## Crystals that contain silicon: mean nearest-neighbour distance, density and minimum optical phonon frequency

The table lists mean nearest-neighbour distance, density and minimum optical phonon frequency for 12 crystals that contain silicon, calculated with CHGNet 0.3.0 in the chgnet package.

| crystal | structure | mean nearest-neighbour distance (Å) | density (g/cm³) | min. optical phonon at Γ (cm⁻¹) |
|---|---|---|---|---|
| HfSiGeO6 | P2 | 1.704 | 3.782 | −63.4 |
| WSiO5 | Pmma | 1.805 | 6.050 | −129.6 |
| Si3C | R3m | 2.011 | 2.837 | 118.0 |
| Si7Ge | Amm2 | 2.372 | 2.682 | 96.8 |
| ZrBeSi | P6_3/mmc | 2.404 | 4.789 | 61.9 |
| Si3Ge4Sn | Amm2 | 2.463 | 4.297 | 38.1 |
| TiSi | Pnma | 2.471 | 4.260 | 114.4 |
| RuSi2 | fluorite | 2.485 | 5.525 | −86.0 |
| NbSi2 | Fddd | 2.540 | 5.610 | −107.6 |
| TaSi2 | Fddd | 2.549 | 8.944 | 65.8 |
| SiSn | wurtzite | 2.622 | 4.391 | −30.0 |
| SrAl2Si2 | P-3m1 | 2.666 | 2.859 | 77.4 |

The highest minimum optical phonon frequency in the table belongs to Si3C, at 118.0 cm⁻¹. At the other end is WSiO5, with −129.6 cm⁻¹. Crystals with a higher density mostly have a lower minimum optical phonon frequency. TaSi2 and HfSiGeO6 go against this. The density is 8.944 g/cm³ for TaSi2 and 3.782 g/cm³ for HfSiGeO6, while the minimum optical phonon frequency is 65.8 cm⁻¹ for TaSi2 and −63.4 cm⁻¹ for HfSiGeO6, so TaSi2 has the higher minimum optical phonon frequency despite its higher density. In the table above, a negative phonon frequency stands for an imaginary one, which means the structure is not stable in this form.